### Calculated maximum atomic spin moment and gap between filled and empty levels of phosphorus-doped crystals that contain oxygen

This table holds the maximum atomic spin moment and gap between filled and empty levels for 14 phosphorus-doped crystals that contain oxygen. None of it is measured: the numbers were computed with HSE06@PBE, using GPAW. We did not relax the structures again here. They come from an earlier relaxation with PBE.

\begin{tabular}{lrrrr}
\hline
crystal & crystal structure & defect & max. spin moment of an atom (μB) & gap between filled and empty levels (eV) \\
\hline
SnSiO4 & P2\_1 & P-doped, cell of 24 atoms & 0.315 & 2.52 \\
SiO2 & rutile & P-doped, +1\% biaxial strain in the (001) plane, cell of 24 atoms & 0.339 & 2.12 \\
TaNbO5 & Pm & P-doped, cell of 28 atoms & 0.291 & 1.85 \\
HfO2 & P2\_1/c & P-doped, cell of 24 atoms & 0.262 & 1.79 \\
CsHSO4 & P2\_1/c & P-doped, cell of 28 atoms & 0.302 & 1.74 \\
MgGe2O5 & Pc & P-doped, cell of 32 atoms & 0.287 & 1.67 \\
InHO2 & Pmn2\_1 & P-doped, cell of 32 atoms & 0.290 & 1.65 \\
LaYTa2O8 & P2 & P-doped, cell of 24 atoms & 0.264 & 1.28 \\
HfSn3O8 & Pmmm & P-doped, cell of 24 atoms & 0.271 & 1.26 \\
GaInO3 & P6\_3/mmc & P-doped, cell of 30 atoms & 0.274 & 1.15 \\
Ba2ZrHfO6 & P4/mmm & P-doped, cell of 30 atoms & 0.255 & 1.12 \\
Mg2GeO4 & P-3m1 & P-doped, cell of 28 atoms & 0.257 & 1.10 \\
YInO3 & R32 & P-doped, cell of 30 atoms & 0.273 & 1.04 \\
SrAg4PbO4 & C2 & P-doped, cell of 30 atoms & 0.168 & 0.91 \\
\hline
\end{tabular}

Of all the entries, P-doped SnSiO4 has the largest gap between filled and empty levels, at 2.52 eV, and P-doped SrAg4PbO4 has the smallest, at 0.91 eV. If you sort by gap between filled and empty levels, you will see the maximum atomic spin moment climb along with it for most of the crystals, though not for every one. An exception to watch for is P-doped HfO2. Its gap between filled and empty levels of 1.79 eV is above the 1.15 eV of P-doped GaInO3, and still its maximum atomic spin moment (0.262 μB) is smaller than that of P-doped GaInO3 (0.274 μB).